### The maximum gap near the Fermi level and change in volume per atom of point defects in crystals that contain sulfur

Using optB88-vdW as implemented in CP2K 2026.2, the maximum gap near the Fermi level and change in volume per atom were computed for 8 point defects in crystals that contain sulfur. The table summarizes these values.

| crystal | crystal structure | defect | max. gap near the Fermi level (eV) | change in volume (%) |
|---|---|---|---|---|
| BaSnS2 | P2_1/c | Sr-doped, cell of 32 atoms | 1.63 | −1.204 |
| HfS2 | CdI2 type | Ti-doped, cell of 27 atoms | 0.77 | −1.349 |
| BaAu2SnS4 | C222_1 | Bi-doped, cell of 32 atoms | 0.74 | 0.314 |
| PtSnS4 | P-3m1 | Bi-doped, +2% biaxial strain in the (0001) plane, cell of 24 atoms | 0.41 | 0.112 |
| Se5S | P1 | 10% Sb | 0.39 | 1.132 |
| WSeS | P3m1 | 8.33% As | 0.38 | −0.339 |
| CdPbTeS | R3m | Bi-doped, cell of 28 atoms | 0.36 | 0.278 |
| Cd6Se5S | Cm | 20% Cl | 0.35 | 2.656 |

In general, the change in volume per atom is smaller where the maximum gap near the Fermi level is larger, with some exceptions. A case that does not fit is that of Bi-doped BaAu2SnS4 and WSeS with 8.33% As. The maximum gap near the Fermi level is 0.74 eV for Bi-doped BaAu2SnS4 and 0.38 eV for WSeS with 8.33% As, and the change in volume per atom is 0.314 % and −0.339 %, so the crystal with the larger maximum gap near the Fermi level here has the larger change in volume per atom. Se5S with 10% Sb also departs from the tendency. Its maximum gap near the Fermi level of 0.39 eV is larger than the 0.36 eV of Bi-doped CdPbTeS, yet its change in volume per atom, 1.132 %, is larger than that of Bi-doped CdPbTeS, which is 0.278 %. The 3 crystals that contain tin have a mean maximum gap near the Fermi level of 0.93 eV, compared with 0.45 eV for the others.